### Calculated effective hole mass, minimum optical phonon frequency and refractive index for crystals of three elements

Listed below are 11 crystals of three elements together with their effective hole mass, minimum optical phonon frequency and refractive index. The values come from PBEsol calculations performed in VASP 6.6.1.

| crystal | hole mass (mₑ) | min. optical phonon at Γ (cm⁻¹) | long-wavelength refractive index |
|---|---|---|---|
| HfSi2O6 (C2) | 3.711 | 68.62 | 1.631 |
| Cs3RbI4 (Im-3m) | 1.017 | 24.98 | 1.860 |
| ScGaO3 (R3m) | 0.647 | 100.50 | 2.198 |
| ScAuS2 (R-3m) | 0.382 | 72.91 | 2.911 |
| KGaSe2 (I-42d) | 0.524 | 44.80 | 2.356 |
| Na3SbO4 (I-43m) | 2.220 | -57.21 | 1.817 |
| LiTaO3 (P4/mbm) | 1.758 | -194.61 | 2.337 |
| Mg2SnS3 (P-3m1) | 0.434 | 74.87 | 2.920 |
| CaCu2O2 (I4_1/amd) | 0.531 | 47.81 | 2.604 |
| HfSnO3 (cubic perovskite) | 0.373 | -173.00 | 2.749 |
| CaSi6N8 (Imm2) | 1.512 | -25.52 | 2.152 |

The minimum optical phonon frequencies range from -194.61 cm⁻¹ for LiTaO3 to 100.50 cm⁻¹ for ScGaO3. In this set of crystals, the minimum optical phonon frequency shows no clear dependence on the effective hole mass. In the table of phonon frequencies, negative values denote imaginary frequencies. Where these appear, the structure is not stable in the form given.